## Calculated elastic constant C13, longitudinal speed of sound and mean nearest-neighbour distance of crystals of space group P-4m2

The following table presents calculated values of the elastic constant C13, longitudinal speed of sound and mean nearest-neighbour distance for 12 crystals of space group P-4m2. The calculations were performed in SIESTA with PBEsol.

| crystal | C13 (GPa) | longitudinal speed of sound (km/s) | mean nearest-neighbour distance (Å) |
|---|---|---|---|
| MgZnO2 | 118.0 | 6.422 | 1.9812 |
| Zn2SeS | 69.6 | 4.866 | 2.3811 |
| B2SbAs | 63.7 | 6.618 | 2.1568 |
| Al3CuAs2Se2 | 56.1 | 5.214 | 2.4419 |
| AlInAs2 | 49.9 | 4.775 | 2.5204 |
| Si3Pb | 47.4 | 4.813 | 2.4629 |
| Mg2SeS | 46.2 | 5.263 | 2.5062 |
| Al2SbAs | 45.2 | 5.151 | 2.5465 |
| Al2BiAs | 40.3 | 4.268 | 2.5756 |
| SiGe2Pb | 39.3 | 3.964 | 2.5263 |
| InAlSb2 | 37.0 | 4.053 | 2.7261 |
| AlInBi2 | 31.9 | 3.108 | 2.8135 |

The mean nearest-neighbour distance ranges from 1.9812 Å for MgZnO2 to 2.8135 Å for AlInBi2. On the whole, the elastic constant C13 is lower where the mean nearest-neighbour distance is larger. Zn2SeS departs from this tendency: its mean nearest-neighbour distance is larger than that of B2SbAs (2.3811 Å against 2.1568 Å), yet its elastic constant C13 is higher (69.6 GPa against 63.7 GPa).